### Calculated degrees of spin polarisation near the Fermi level of crystals of space group P4/mmm

We calculated the degrees of spin polarisation near the Fermi level for 6 crystals of space group P4/mmm using PBEsol in FLEUR, and the results are gathered in the table. The crystal structures were relaxed beforehand with PBE, a different method from the one used for the values here. No calculation is behind the mean atomic mass. It is fixed by the composition given in the formula.

```
crystal     degree of spin polarisation (%)  mean atomic mass (u)
Fe5Co4Ni                                 66                 57.36
Fe5Co4Pd                                 56                 62.14
MnFe2Co2Ni                               55                 57.20
Fe5Co4Pt                                 55                 71.00
Ti4NiCu5                                 10                 56.79
MnAl2Cu                                   5                 43.11
```

At 66 %, Fe5Co4Ni tops the table in degree of spin polarisation near the Fermi level, while MnAl2Cu sits at the bottom with 5 %. Looking down the table, you will see that a higher mean atomic mass mostly comes with a higher degree of spin polarisation near the Fermi level, although not in every case. A case that breaks the pattern is Fe5Co4Ni. Its degree of spin polarisation near the Fermi level of 66 % is higher than the 55 % of Fe5Co4Pt, and yet its mean atomic mass, at 57.36 u, is lower than the 71.00 u of Fe5Co4Pt. Along the series Fe5Co4Ni 66 %, Fe5Co4Pd 56 %, Fe5Co4Pt 55 %, only one element changes, moving down a group of the periodic table, and the degree of spin polarisation near the Fermi level falls at every step.